This entry records the density and transverse speed of sound of 9 crystals that contain aluminium. The values came from SevenNet-l3i5 calculations run in SevenNet.

| crystal | density (g/cm³) | transverse speed of sound (km/s) |
|---|---|---|
| Al5AsP4 (R3m) | 2.6 | 3.886 |
| ScAlO3 (R-3) | 3.9 | 4.833 |
| Al3NiN (Pm-3m) | 4.3 | 3.848 |
| AlGa5P3N3 (Cm) | 4.6 | 2.868 |
| Mg2AlGa3O8 (R-3m) | 4.6 | 4.028 |
| AlGa2Sb3 (I-4m2) | 4.9 | 1.858 |
| LuAlGa2O6 (Cm) | 6.2 | 3.216 |
| AlGaIn6N8 (Cm) | 6.3 | 3.070 |
| Ta2Al3Ir (P6_3/mmc) | 11.3 | 2.268 |

The table showed a tendency for the density to be lower in crystals whose transverse speed of sound was higher. One case ran the other way: LuAlGa2O6, with the higher transverse speed of sound (3.216 km/s against 2.868 km/s for AlGa5P3N3), had a density of 6.2 g/cm³, higher than the 4.6 g/cm³ of AlGa5P3N3.